**Mean nearest-neighbour distance and Drude plasma energy for a set of crystals that contain aluminium**

The mean nearest-neighbour distance and Drude plasma energy given here for 10 crystals that contain aluminium were calculated, with PBEsol as the method and Quantum ESPRESSO 7.5 as the code.

| crystal | mean nearest-neighbour distance (Å) | Drude plasma energy (eV) |
|---|---|---|
| TiAl2Mo (I4/mmm) | 2.718 | 5.016 |
| Al2Ru3Si (P-3m1) | 2.529 | 6.007 |
| TiAlAg2 (P4mm) | 2.780 | 4.739 |
| AlAg (P4/mmm) | 2.790 | 8.366 |
| TiAlNiRu (P4mm) | 2.553 | 3.616 |
| TiNbAl2 (I4/mmm) | 2.792 | 4.743 |
| AlCu (R-3m) | 2.576 | 8.263 |
| Al3NiCuPt (P4mm) | 2.541 | 6.273 |
| Al2Cu (P2_1/m) | 2.574 | 7.705 |
| AlTc2 (I4/mmm) | 2.600 | 4.932 |

AlAg has the highest Drude plasma energy in the table, 8.366 eV, and TiAlNiRu the lowest, 3.616 eV. In this table, the mean nearest-neighbour distance and the Drude plasma energy show no clear relation.